Calculation of shear modulus and mean nearest-neighbour distance for crystals of space group R32

Below, 10 crystals of space group R32 are listed together with their shear modulus and mean nearest-neighbour distance, which were obtained from MACE-MPA-0 calculations in MACE.

<table>
<tr><th>crystal</th><th>shear modulus (GPa)</th><th>mean nearest-neighbour distance (Å)</th></tr>
<tr><td>Nb3Cr3Si2</td><td>99.01</td><td>2.4799</td></tr>
<tr><td>PtRh5B6</td><td>96.30</td><td>2.1044</td></tr>
<tr><td>Zr2HfS3</td><td>95.67</td><td>2.6202</td></tr>
<tr><td>AlInO3</td><td>86.36</td><td>1.9874</td></tr>
<tr><td>PtMo2</td><td>85.17</td><td>2.7591</td></tr>
<tr><td>LiCuOs2O6</td><td>66.37</td><td>1.9241</td></tr>
<tr><td>Ta2CuHgO6</td><td>50.48</td><td>2.0833</td></tr>
<tr><td>Pd5Sn</td><td>36.96</td><td>2.8212</td></tr>
<tr><td>AlInS3</td><td>29.83</td><td>2.4684</td></tr>
<tr><td>AlInSe3</td><td>18.62</td><td>2.6169</td></tr>
</table>

No clear relation between the shear modulus and the mean nearest-neighbour distance is seen in this table. Although PtRh5B6 and Zr2HfS3 have almost equal shear moduli (96.30 GPa and 95.67 GPa), their mean nearest-neighbour distances are clearly different, at 2.1044 Å and 2.6202 Å.